# Results for crystals that contain cobalt: bulk modulus, Young's modulus and mean nearest-neighbour distance

Each of the 12 crystals that contain cobalt below is given with its bulk modulus, Young's modulus and mean nearest-neighbour distance. These were calculated with SevenNet-l3i5 in SevenNet.

| crystal | structure | bulk modulus (GPa) | Young's modulus (GPa) | mean nearest-neighbour distance (Å) |
|---|---|---|---|---|
| Sc2CoMoO6 | C2/m | 76.40 | 93 | 1.9850 |
| FeCoSn2 | P2_1 | 144.41 | 97 | 2.6376 |
| Co3Ni5Si8 | Pm | 173.21 | 125 | 2.2885 |
| VCo2MoSi2 | P-4m2 | 192.10 | 132 | 2.3713 |
| Al4CoNi2Rh | Pmmm | 170.76 | 137 | 2.5157 |
| Al4Co2NiPt | P4/mmm | 180.12 | 138 | 2.4921 |
| Mn2CoO3 | P-3m1 | 139.99 | 146 | 2.2017 |
| FeCoNi3Pd3 | P-4m2 | 128.41 | 150 | 2.5678 |
| CoNiCu2 | P4mm | 199.49 | 191 | 2.4862 |
| FeCo6Pt | P4/mmm | 208.52 | 220 | 2.4715 |
| CoNi2B3 | Amm2 | 275.46 | 223 | 1.9459 |
| TaCoIr | Imma | 303.26 | 240 | 2.5694 |

At 2.6376 Å, the mean nearest-neighbour distance of FeCoSn2 is the largest here. The mean nearest-neighbour distance of CoNi2B3, 1.9459 Å, is the smallest. Sorting these crystals by Young's modulus gives no clear order in mean nearest-neighbour distance. For Young's modulus, FeCo6Pt and CoNi2B3 are close, at 220 GPa and 223 GPa. For mean nearest-neighbour distance they are far apart, at 2.4715 Å and 1.9459 Å.